### Maximum zone-centre phonon frequency without LO shift and Fermi velocity computed for a set of crystals that contain cadmium

This table holds the maximum zone-centre phonon frequency without LO shift and Fermi velocity for 11 crystals that contain cadmium. None of it is measured: the numbers were computed with PBE, using VASP. Keep in mind that the mean atomic mass is fixed by the formula and is not an output of the calculations.

| crystal | max. phonon at Γ, no LO shift (cm⁻¹) | mean Fermi velocity (×10⁵ m/s) | mean atomic mass (u) |
|---|---|---|---|
| CdAu (CsCl type) | 108 | 15.04 | 154.69 |
| InCd3 (Cu3Au type) | 109 | 12.90 | 113.01 |
| CdCu2Sn (P-6m2) | 225 | 9.42 | 89.55 |
| LiMgCd (half-Heusler) | 341 | 9.10 | 47.88 |
| Li3Cd (Fm-3m) | 343 | 7.76 | 33.31 |
| YCdPd (half-Heusler) | 142 | 5.19 | 102.58 |
| LiCd2Ru (Heusler) | 317 | 4.32 | 83.21 |
| CdSnSb2 (R3m) | 174 | 4.31 | 118.66 |
| CdSe (rock salt) | 82 | 4.09 | 95.69 |
| CdFe2Hg (Heusler) | 178 | 1.56 | 106.17 |
| CdCoO2 (P4/mmm) | 432 | 1.10 | 50.84 |

Where the maximum zone-centre phonon frequency without LO shift is higher, the mean atomic mass is usually lower. An exception to watch for is CdSnSb2. Its maximum zone-centre phonon frequency without LO shift of 174 cm⁻¹ is above the 82 cm⁻¹ of CdSe, and still its mean atomic mass (118.66 u) is higher than that of CdSe (95.69 u). Split the table in two: the 3 crystals that contain lithium average 334 cm⁻¹ in maximum zone-centre phonon frequency without LO shift, and the rest average 181 cm⁻¹.